### Data set of crystals of space group Pmm2 that contain arsenic with maximum zone-centre phonon frequency without LO shift, minimum optical phonon frequency and mean nearest-neighbour distance

Listed below are the maximum zone-centre phonon frequency without LO shift, minimum optical phonon frequency and mean nearest-neighbour distance of 14 crystals of space group Pmm2 that contain arsenic, as calculated with GFN1-xTB in tblite.

```
crystal      max. phonon at Γ, no LO shift (cm⁻¹)  min. optical phonon at Γ (cm⁻¹)  mean nearest-neighbour distance (Å)
B8AsPN6                                    1635.5                          -319.86                                 1.53
AlB3As2P2                                   934.8                          -317.33                                 1.97
In7BAs8                                     651.5                          -312.37                                 2.47
GaB3AsN3                                   1165.7                          -139.94                                 1.58
Al8BiAs7                                    359.2                           -48.78                                 2.46
Al3GaSbAs3                                  373.9                           -38.52                                 2.44
In6AsP5                                     348.1                            34.91                                 2.59
Al5BAs6                                     555.8                            35.83                                 2.30
In4AsP3                                     341.2                            36.65                                 2.59
Al3Ga3As2P4                                 402.1                            52.16                                 2.41
Al3BAsP3                                    581.3                            53.19                                 2.28
Ga3AlAs4                                    328.1                            56.68                                 2.46
Ga4As3P                                     304.3                            60.57                                 2.47
Al8AsP7                                     419.1                            69.42                                 2.40
```

Sorting by mean nearest-neighbour distance brings out a trend: the maximum zone-centre phonon frequency without LO shift is mostly lower where the mean nearest-neighbour distance is larger, even if not in every case. For In7BAs8 and Al3Ga3As2P4 the tendency is reversed: mean nearest-neighbour distance 2.47 Å against 2.41 Å, maximum zone-centre phonon frequency without LO shift 651.5 cm⁻¹ against 402.1 cm⁻¹, so In7BAs8 has the larger mean nearest-neighbour distance but the higher maximum zone-centre phonon frequency without LO shift. Phonon frequencies below zero in this table are imaginary frequencies written with a minus sign. They show that the structure is not stable in this form.